Calculated surface energy, work function and mean nearest-neighbour distance of films that contain palladium

This report covers 6 films that contain palladium. Their surface energy, work function and mean nearest-neighbour distance were obtained from r2SCAN+D3(BJ)-ATM calculations carried out in the unnamed plane-wave code and are given in the following table.

```
crystal          crystal structure    film  surface energy (J/m²)  work function (eV)  mean nearest-neighbour distance (Å)
PdPt2(110)                  I4/mmm   3.9 Å                    2.3               5.583                                2.691
PdPt(101)                   P4/mmm  11.2 Å                    1.9               5.470                                2.737
Pd4Mo(10-11)                  R-3m   4.7 Å                    2.1               4.806                                2.591
ZrPd7As2(100)               I4/mmm   4.0 Å                    1.6               4.591                                2.520
PdGe(001)                     Pnma  12.4 Å                    1.6               4.571                                2.488
CuPd3Sn4(10-10)              P-3m1  10.7 Å                    1.2               4.359                                2.668
```

At the upper end of the range, PdPt2(110) reaches a work function of 5.583 eV. At the lower end stands CuPd3Sn4(10-10), with 4.359 eV. Where the surface energy is higher, the work function is usually larger too. One departure from the trend concerns Pd4Mo(10-11) and PdPt(101). With a surface energy of 2.1 J/m², Pd4Mo(10-11) lies above PdPt(101) at 1.9 J/m², but its work function, 4.806 eV, is smaller than that of PdPt(101), 5.470 eV.